**Calculated shear modulus and lattice parameter a of crystals of space group Fm-3m that contain oxygen**

Below are 10 crystals of space group Fm-3m that contain oxygen with their shear modulus and lattice parameter a, each calculated in MACE using MACE-MPA-0. Whether every crystal listed can be made remains open, since calculations of this kind do not show it. Some exist only on paper.

\begin{tabular}{lrr}
\hline
crystal & shear modulus (GPa) & a (Å) \\
\hline
Ca2AlRuO6 & 76.1 & 7.662 \\
CaGe2PbO6 & 99.5 & 7.724 \\
NaLaTa2O6 & 60.5 & 8.046 \\
TiTaPb2O6 & 64.6 & 8.095 \\
LiHf2BiO6 & 68.9 & 8.200 \\
SrNb2PbO6 & 56.6 & 8.207 \\
BaSrNb2O6 & 72.6 & 8.230 \\
HfTaPb2O6 & 60.7 & 8.251 \\
Sr2NbAgO6 & 22.5 & 8.270 \\
ZrTaPb2O6 & 54.6 & 8.297 \\
\hline
\end{tabular}

Across the table, shear moduli and lattice parameters a mostly move in opposite directions. Exceptions exist, among them BaSrNb2O6 and NaLaTa2O6. The shear modulus of BaSrNb2O6 is higher (72.6 GPa versus 60.5 GPa), while its lattice parameter a is larger (8.230 Å versus 8.046 Å). HfTaPb2O6 and SrNb2PbO6 likewise go against the tendency. The shear modulus of HfTaPb2O6 is higher (60.7 GPa against 56.6 GPa), while its lattice parameter a is larger (8.251 Å against 8.207 Å for SrNb2PbO6). Of all entries, CaGe2PbO6 has the highest shear modulus, 99.5 GPa, and Sr2NbAgO6 the lowest, 22.5 GPa.